### Iron-doped crystals and their maximum atomic spin moment and distance to the site's neighbours

We have now calculated the maximum atomic spin moment and distance to the site's neighbours for 6 iron-doped crystals, using PBEsol in VASP, and the results are collected in the table.

| crystal | crystal structure | defect | max. spin moment of an atom (μB) | mean distance to neighbours (Å) |
|---|---|---|---|---|
| LaAlO3 | R-3c | Fe-doped, cell of 40 atoms | 0.892 | 1.91 |
| BaTiO3 | R3m | Fe-doped, −3% biaxial strain in the (0001) plane, cell of 35 atoms | 1.674 | 1.92 |
| Ba2TiSnO6 | Fm-3m | Fe-doped, cell of 40 atoms | 3.163 | 1.96 |
| Co3S4 | Fd-3m | Fe-doped, cell of 28 atoms | 0.556 | 2.23 |
| ZnNiSb | half-Heusler | Fe-doped, cell of 24 atoms | 1.549 | 2.54 |
| CrSiTe3 | – | Fe-doped, sheet, cell of 30 atoms | 2.988 | 2.63 |

The distance to the site's neighbours is largest for Fe-doped CrSiTe3 and smallest for Fe-doped LaAlO3, with values of 2.63 Å and 1.91 Å. Across these crystals, the maximum atomic spin moment does not follow the distance to the site's neighbours in any obvious direction. Splitting the table, we find a mean distance to the site's neighbours of 1.93 Å for the 3 crystals that contain oxygen and 2.47 Å for the others.